Crystals of space group C222 that contain sulfur: computed density and lattice parameter c

The density and lattice parameter c given below were computed for 8 crystals of space group C222 that contain sulfur at the PBE level, with Quantum ESPRESSO used for all runs.

```
crystal    density (g/cm³)  c (Å)
ZrTi3S8              3.187   6.94
Zr2HfTiS8            3.944   7.09
Mn2SeS               4.085   5.68
Ti8SeC2S             4.453   6.41
ZrHf2TiS8            4.486   7.08
Zn3SeS2              4.899   8.87
Cd6TeSeS4            4.938   6.10
Zn6Te4SeS            5.239   6.00
```

Of all entries, Zn3SeS2 has the largest lattice parameter c, at 8.87 Å, while Mn2SeS has the smallest lattice parameter c, at 5.68 Å. In this set of crystals, density and lattice parameter c do not appear to be related in any clear way.

With PBE, a slight overestimate of the volume is usual, which makes the densities slightly too low. Calculations of this type do not establish that the crystals can be made, and a number of them exist only on paper.